Surface energy and mean nearest-neighbour distance of films with (010) faces that contain germanium

Here we look at 11 films with (010) faces that contain germanium. For each one, PET-OMat-S calculations in UPET 0.3.1 gave the surface energy and mean nearest-neighbour distance shown in the table.

```
crystal           crystal structure    film  surface energy (J/m²)  mean nearest-neighbour distance (Å)
ZnGeN2(010)                  P2_1/c   9.6 Å                  1.225                                1.879
Si6GeC(010)                      Cm   9.3 Å                  1.241                                2.123
NiGe(010)                      Pmmn   6.7 Å                  1.117                                2.378
PdPtSiGe(010)                P2_1/m   7.2 Å                  1.115                                2.414
NiPtGe2(010)                 P2_1/c  11.9 Å                  0.895                                2.415
PtGe(010)                      Pnma   7.5 Å                  1.018                                2.492
Pd2Pt4Ge3(010)                 Amm2  11.5 Å                  1.198                                2.512
TiNbGe2(010)                   Cmmm   4.7 Å                  0.815                                2.637
Ge4SnTe4S(010)                   Cm   4.2 Å                  0.173                                2.717
Ge2Sn2Te3Se(010)                 Cm   6.5 Å                  0.327                                2.735
Ge2SnTe3(010)                    Cm   6.5 Å                  0.337                                2.758
```

In most cases a crystal with a larger mean nearest-neighbour distance than another has a lower surface energy. One pair that goes against it is Pd2Pt4Ge3(010) (mean nearest-neighbour distance 2.512 Å, surface energy 1.198 J/m²) and PdPtSiGe(010) (mean nearest-neighbour distance 2.414 Å, surface energy 1.115 J/m²). Pd2Pt4Ge3(010) has the larger mean nearest-neighbour distance, yet its surface energy is higher. Start with the extremes: the surface energy is highest for Si6GeC(010), at 1.241 J/m², and lowest for Ge4SnTe4S(010), at 0.173 J/m². Take the 3 crystals that contain tellurium. Their mean surface energy is 0.279 J/m², against 1.078 J/m² for the others.